## Fermi velocities in a set of crystals that contain silicon

Here are 8 crystals that contain silicon. The columns show Fermi velocities. These are calculated values. The method is r2SCAN, and the program is GPAW. A separate method was used for the structures. They were relaxed with PBE first. The mean atomic mass is known from the formula alone. The calculations do not produce it.

| crystal | structure | mean atomic mass (u) | mean Fermi velocity (×10⁵ m/s) |
|---|---|---|---|
| MgSiSb2 | R-3m | 73.98 | 7.136 |
| VNi2Si | Pmm2 | 49.10 | 2.841 |
| Ta2SiC | Pmm2 | 100.50 | 3.263 |
| SiGe | NiAs type | 50.36 | 11.623 |
| MgSiP2 | R-3m | 28.58 | 5.732 |
| Ni2SiGe | Pmm2 | 54.53 | 6.037 |
| Ni3Si | Cu3Au type | 51.04 | 1.703 |
| HfVSi2 | Cmmm | 71.40 | 4.248 |

The top value of the Fermi velocity belongs to SiGe: 11.623 ×10⁵ m/s. The bottom value belongs to Ni3Si: 1.703 ×10⁵ m/s. There is no clear trend between the mean atomic mass and the Fermi velocity. High and low values are mixed.